The table lists the density, Debye temperature and Young's modulus of 15 crystals that contain scandium, calculated with PBEsol in the unnamed code.

<table>
<tr><th>crystal</th><th>structure</th><th>density (g/cm³)</th><th>elastic Debye temperature (K)</th><th>Young's modulus (GPa)</th></tr>
<tr><td>ScPdSb</td><td>half-Heusler</td><td>7.285</td><td>320.23</td><td>132.7</td></tr>
<tr><td>Sc3HfN4</td><td>Pm-3m</td><td>6.881</td><td>759.82</td><td>437.7</td></tr>
<tr><td>ScInN2</td><td>Imma</td><td>6.563</td><td>608.15</td><td>289.6</td></tr>
<tr><td>Sc4AlRu3</td><td>Im-3m</td><td>6.409</td><td>402.86</td><td>159.2</td></tr>
<tr><td>Sc2Ga2InN5</td><td>C2/m</td><td>6.377</td><td>634.90</td><td>288.8</td></tr>
<tr><td>ScZrN2</td><td>Pmmn</td><td>5.954</td><td>800.45</td><td>431.2</td></tr>
<tr><td>Y2Sc5GaN8</td><td>P4/mmm</td><td>5.123</td><td>746.11</td><td>332.6</td></tr>
<tr><td>YSc4GaN6</td><td>Cmmm</td><td>5.075</td><td>767.63</td><td>341.8</td></tr>
<tr><td>YScAg2S4</td><td>Cmm2</td><td>5.036</td><td>327.77</td><td>92.5</td></tr>
<tr><td>YScO3</td><td>Pnma</td><td>5.011</td><td>600.80</td><td>222.4</td></tr>
<tr><td>ScGaO3</td><td>P6_3cm</td><td>4.994</td><td>626.84</td><td>225.9</td></tr>
<tr><td>Sc3Al3Ga3In2BN12</td><td>P3</td><td>4.872</td><td>559.97</td><td>188.4</td></tr>
<tr><td>Sc2NbSbO8</td><td>Cm</td><td>4.388</td><td>480.44</td><td>139.5</td></tr>
<tr><td>LaSc7</td><td>P-6m2</td><td>3.788</td><td>306.44</td><td>70.0</td></tr>
<tr><td>LaSc2S4I</td><td>P4/mmm</td><td>3.377</td><td>224.95</td><td>40.0</td></tr>
</table>

Debye temperature and Young's modulus mostly rise together here. Compare Sc2Ga2InN5 and ScInN2: the Debye temperature is 634.90 K against 608.15 K, the Young's modulus 288.8 GPa against 289.6 GPa, so Sc2Ga2InN5 combines a higher Debye temperature with a Young's modulus that is lower.